**Computed effective hole mass and band gap of crystals that contain scandium**

The effective hole mass and band gap given here for 8 crystals that contain scandium were obtained by calculation, using PBE as implemented in GPAW. The column with the mean atomic mass is derived from the formula of each crystal rather than calculated. Band gaps calculated with PBE are usually smaller than measured ones. Not every crystal here is known to be makeable. Calculations like these cannot settle that, and some of the crystals exist only on paper.

| crystal | structure | hole mass (mₑ) | band gap (eV) | mean atomic mass (u) |
|---|---|---|---|---|
| Sc3C2I | P-3m1 | 0.37 | 0.3 | 48 |
| Sc2GeSeS3 | Imm2 | 0.21 | 0.5 | 48 |
| Sc2GeSe3S | Imm2 | 0.50 | 0.5 | 62 |
| ScZnAlC2 | P-4m2 | 2.16 | 0.6 | 32 |
| SrScCuS3 | Cmcm | 0.58 | 0.9 | 49 |
| ScInCu2O4 | P312 | 3.04 | 1.2 | 44 |
| ScAlGa2O6 | Cm | 2.33 | 2.6 | 31 |
| Sc2Al5BN8 | P3m1 | 1.75 | 2.7 | 22 |

- Of all crystals in the table, ScInCu2O4 has the largest effective hole mass (3.04 mₑ) and Sc2GeSeS3 the smallest (0.21 mₑ).
- The band gap and the effective hole mass tend to go together in this table: a larger band gap usually comes with a larger effective hole mass.
- Compare Sc2Al5BN8 with ScInCu2O4. Although Sc2Al5BN8 has the larger band gap (2.7 eV, against 1.2 eV for ScInCu2O4), its effective hole mass of 1.75 mₑ is smaller than the 3.04 mₑ of ScInCu2O4.